Calculations with LDA in SIESTA gave the density, mean nearest-neighbour distance and formation energy of 9 crystals that contain phosphorus, which are listed in the table. The mean atomic mass in the table was not a calculated result but followed from the formula.

| crystal | structure | density (g/cm³) | mean nearest-neighbour distance (Å) | formation energy (eV/atom) | mean atomic mass (u) |
|---|---|---|---|---|---|
| In3As2P | C222 | 5.395 | 2.58 | -0.22 | 87.5 |
| Ga4In2AsP5 | Cm | 4.644 | 2.38 | -0.30 | 61.5 |
| Al2GaIn4P7 | R3m | 4.139 | 2.42 | -0.32 | 57.1 |
| Li2P3 | C2/m | 1.956 | 2.27 | -0.34 | 21.4 |
| SnPbPBr | P2/m | 6.778 | 2.89 | -0.51 | 109.2 |
| BaAgP | P6_3/mmc | 6.255 | 2.81 | -0.82 | 92.1 |
| TaNb3As2P2 | Pmm2 | 8.630 | 2.54 | -0.89 | 83.9 |
| Ta3NbP4 | C2 | 10.371 | 2.50 | -1.07 | 95.0 |
| AgPO3 | R-3 | 6.099 | 1.83 | -1.75 | 37.4 |

Crystals with a higher formation energy mostly had a lower density. An exception appeared between In3As2P and Li2P3. The formation energy was -0.22 eV/atom for In3As2P and -0.34 eV/atom for Li2P3, but the density was 5.395 g/cm³ and 1.956 g/cm³, so the density of In3As2P was higher. The mean formation energy was -0.28 eV/atom for the 3 crystals that contain indium and -0.90 eV/atom for all other entries. Of all entries, In3As2P gave the highest formation energy (-0.22 eV/atom) and AgPO3 the lowest (-1.75 eV/atom).